**Calculated minimum direct gap, electron affinity and ionisation energy of films with (100) faces**

All values in the table were calculated with HSE06@PBE in GPAW 26.7.0 and give the minimum direct gap, electron affinity and ionisation energy of 16 films with (100) faces. All crystal structures were relaxed beforehand with PBEsol.

```
crystal,crystal structure,film,minimum direct gap (eV),electron affinity (eV),ionisation energy (eV)
SnO2(100),P4_2/mnm,7.2 Å,3.3,6.213,9.165
ZrO2(100),–,"10 Å, O at the surface",5.4,3.078,8.534
HfO2(100),–,"10 Å, O at the surface",6.0,2.434,8.414
Mg3H2Cl4(100),I4/mmm,14.6 Å,5.2,3.054,8.272
TaNO(100),C2/m,18.6 Å,3.8,3.998,7.640
LiGaSeS(100),Pmn2_1,9.7 Å,3.1,3.471,6.420
GaInN2(100),Pmn2_1,10.0 Å,1.8,4.399,6.223
Al4GaP5(100),Imm2,5.8 Å,1.3,4.987,6.033
AlGa2AsP2(100),I-4m2,3.9 Å,2.6,3.399,5.893
GaIn2P3(100),Imm2,4.0 Å,2.6,3.394,5.853
AlIn2P3(100),Imm2,8.1 Å,2.3,3.740,5.844
MgGeN2(100),Pna2_1,8.2 Å,2.6,3.143,5.758
GaInTe5(100),I-4,7.9 Å,1.9,3.831,5.712
CdPbSe2(100),Pmn2_1,8.1 Å,1.8,3.778,5.596
BaHCl(100),–,"9 Å, Ba at the surface",4.7,0.947,5.573
Al2InAs3(100),I-4m2,6.2 Å,1.3,4.698,5.485
```

A larger electron affinity mostly goes with a smaller minimum direct gap. Compared with CdPbSe2(100), SnO2(100) has the larger electron affinity (6.213 eV against 3.778 eV), yet its minimum direct gap is larger, at 3.3 eV against 1.8 eV. TaNO(100) is a further exception: its electron affinity is larger than that of AlGa2AsP2(100) (3.998 eV vs. 3.399 eV), yet its minimum direct gap is larger than that of AlGa2AsP2(100) (3.8 eV vs. 2.6 eV). The electron affinity ranges from 0.947 eV for BaHCl(100) to 6.213 eV for SnO2(100).